For 12 crystals that contain sulfur, the volume per atom and density listed here were calculated with PBEsol, using GPAW 26.7.0. Unlike the other columns, the mean atomic mass comes from the formula, not from the calculations.

```
crystal             mean atomic mass (u)  volume per atom (Å³)  density (g/cm³)
SnPb3Te3S (P4/mmm)                   144                  30.8              7.8
Sn2Pb4TeSe2S3 (Cm)                   121                  27.2              7.4
HgPb2S3 (Immm)                       119                  23.9              8.2
LuS (wurtzite)                       104                  25.0              6.9
Sn6Te2Se3S (Pm)                      103                  27.2              6.3
Sn2TeS (R-3m)                         99                  27.0              6.1
GeAs2Te2S2 (I-4m2)                    77                  22.6              5.7
Zr2Si2SeS (P4mm)                      58                  17.3              5.6
Cu2ZnSnS4 (Pmn2_1)                    55                  19.5              4.7
GeS (Pnma)                            52                  19.6              4.4
Zr3TiS8 (Pmm2)                        48                  23.0              3.5
ScCuS2 (P3m1)                         43                  17.6              4.1
```

Across the table, the density is highest for HgPb2S3 (8.2 g/cm³) and lowest for Zr3TiS8 (3.5 g/cm³). Broadly, the mean atomic mass and the density move in the same direction: the higher the one, the higher the other, with some exceptions. Against this tendency, SnPb3Te3S has a higher mean atomic mass than HgPb2S3 (144 u against 119 u) but a lower density (7.8 g/cm³ against 8.2 g/cm³). The lower density of SnPb3Te3S compared with HgPb2S3 comes from its larger volume per atom, 30.8 Å³ against 23.9 Å³, which more than offsets its heavier atoms. Among the 3 crystals that contain lead, the mean density is 7.8 g/cm³, compared with 5.3 g/cm³ for the remaining ones.